Listed below are 17 crystals that contain germanium together with their minimum direct gaps, as calculated in VASP 6.6.1 at the LDA level. Structural relaxation was carried out earlier with rVV10 and not repeated for these calculations. Unlike the other columns, the mean atomic mass is fixed by the formula and was not computed.

```
crystal,structure,minimum direct gap (eV),mean atomic mass (u)
HfTi2Ge3O9,P4mm,2.494,42
HfGe3Sn2O9,P4mm,2.132,52
GeSnO2,Cmc2_1,2.048,56
Ge2BrN,Pmn2_1,1.011,60
GeSnSb4S8,R-3m,0.320,67
Sc2Ge2Se5,P-3m1,0.753,70
GeSe,Pnma,0.849,76
GeSnBr4,P4/nmm,1.264,85
GeSb2Te2S2,R3m,0.548,91
Sc2Ge2Te5,P-3m1,0.834,97
GeSnTeSe,Pm,0.399,99
Ge4PbTe4S,R3m,0.807,104
GeSb2Te2Se2,R3m,0.392,104
GeSnTe2,Pmn2_1,0.366,112
Ge2Sb2Te5,P-3m1,0.318,114
GeBi2Te2S2,R3m,0.526,116
GeSnSb4Te8,R-3m,0.158,121
```

There is a tendency, rather than a strict rule, for a larger minimum direct gap to accompany a lower mean atomic mass. Compare Ge4PbTe4S with GeSnSb4S8. The minimum direct gap is 0.807 eV for Ge4PbTe4S and 0.320 eV for GeSnSb4S8, so Ge4PbTe4S has the larger minimum direct gap, but its mean atomic mass is higher: 104 u against 67 u. Although GeSnSb4S8 and Ge2Sb2Te5 are almost matched in minimum direct gap (0.320 eV versus 0.318 eV), they are well apart in mean atomic mass (67 u versus 114 u).